# Computed longitudinal speed of sound and Debye temperature for elemental crystals

Using TPSS in VASP 6.6.1, we computed the longitudinal speed of sound and Debye temperature of 6 elemental crystals. The table summarizes what came out.

| crystal | structure | longitudinal speed of sound (km/s) | elastic Debye temperature (K) |
|---|---|---|---|
| Ta | bcc | 4.32 | 274.28 |
| Pd | fcc | 4.69 | 283.88 |
| W | bcc | 5.31 | 383.76 |
| Cu | fcc | 5.21 | 384.68 |
| Ir | fcc | 5.54 | 441.81 |
| Al | fcc | 6.92 | 466.04 |

In most rows, a higher Debye temperature is paired with a higher longitudinal speed of sound. Treat this as a tendency, not a rule. A counterexample: Cu (Debye temperature 384.68 K, longitudinal speed of sound 5.21 km/s) and W (Debye temperature 383.76 K, longitudinal speed of sound 5.31 km/s). The Debye temperature of Cu is higher, yet its longitudinal speed of sound is lower. The Debye temperature spans a range from 274.28 K for Ta up to 466.04 K for Al.